### Results for crystals of space group P-3m1: minimum direct gaps

Listed below are 20 crystals of space group P-3m1 together with their minimum direct gaps, as calculated with HSE06 using the unnamed code. Before these calculations, all structures were relaxed with PBE. The mean atomic mass in the table is not a calculated result but follows directly from the chemical formula.

| crystal | mean atomic mass (u) | minimum direct gap (eV) |
|---|---|---|
| AlGaCu2O4 | 35.97 | 4.031 |
| V2Ag4O7 | 49.64 | 2.073 |
| ScAl2InO6 | 30.97 | 4.554 |
| LaScAl2O6 | 33.38 | 5.435 |
| Pb3Te2S | 151.48 | 1.148 |
| ScAlCu2O4 | 32.88 | 3.793 |
| Zr2HfO6 | 50.77 | 5.250 |
| Cs2NaPb3I9 | 136.83 | 2.011 |
| V2Tl4O7 | 79.34 | 3.480 |
| YScAl2O6 | 28.38 | 5.806 |
| ScInCu2O4 | 43.86 | 2.865 |
| Cs2RbPb3I9 | 141.00 | 1.964 |
| BaSr2Ti3O9 | 40.01 | 3.480 |
| BaSr2Sn3O9 | 54.18 | 2.699 |
| Mg2PbSe2S | 74.30 | 2.200 |
| ScAl2GaO6 | 26.46 | 4.883 |
| BaSr2Zr3O9 | 48.68 | 4.979 |
| Rb2SnF6 | 44.85 | 7.521 |
| AlInCu2O4 | 41.61 | 3.171 |
| ScGaCu2O4 | 38.22 | 3.348 |

For most pairs of crystals, the one with the higher mean atomic mass has the smaller minimum direct gap. Zr2HfO6 and ScGaCu2O4 run against this tendency. Zr2HfO6 has the higher mean atomic mass of the two (50.77 u and 38.22 u), while its minimum direct gap is larger (5.250 eV and 3.348 eV).

A further exception is Rb2SnF6 against ScAlCu2O4: its mean atomic mass is higher (44.85 u against 32.88 u), yet its minimum direct gap is larger (7.521 eV against 3.793 eV). V2Ag4O7 and BaSr2Zr3O9 differ little in mean atomic mass (49.64 u and 48.68 u) but markedly in minimum direct gap (2.073 eV and 4.979 eV).

Whether each of these crystals can actually be made is not established by such calculations. Some are known only on paper.